# Crystals that contain lead: calculated Fermi velocities

We compute the Fermi velocities of 8 crystals that contain lead with TPSS, using VASP 6.6.1, and collect the results in the table below. The geometries stem from an earlier relaxation at the PBE level. We derive the mean atomic mass from each formula, independently of the calculations.

| crystal | mean atomic mass (u) | mean Fermi velocity (×10⁵ m/s) |
|---|---|---|
| SnPb (I-4m2) | 162.95 | 11.73 |
| PbBi (R-3m) | 208.09 | 11.43 |
| GePb (I-4m2) | 139.91 | 11.40 |
| PbBi (CsCl type) | 208.09 | 11.20 |
| PbBi (WC type) | 208.09 | 11.02 |
| GeSnPbC (Pmm2) | 102.64 | 6.17 |
| SiSn2Pb (R3m) | 118.18 | 5.98 |
| SiGe2Pb (P3m1) | 95.14 | 4.30 |

A higher Fermi velocity mostly goes with a higher mean atomic mass in this set. SnPb and PbBi (CsCl type) illustrate a departure: the Fermi velocity is 11.73 ×10⁵ m/s for SnPb and 11.20 ×10⁵ m/s for PbBi (CsCl type), but the mean atomic mass of SnPb (162.95 u) is lower than that of PbBi (CsCl type) (208.09 u).

GePb and PbBi (WC type) form another exception. GePb has the higher Fermi velocity (11.40 ×10⁵ m/s versus 11.02 ×10⁵ m/s), yet its mean atomic mass is lower (139.91 u versus 208.09 u). Averaged over the 3 crystals that contain bismuth, the Fermi velocity is 11.22 ×10⁵ m/s. The other crystals give a mean of 7.92 ×10⁵ m/s.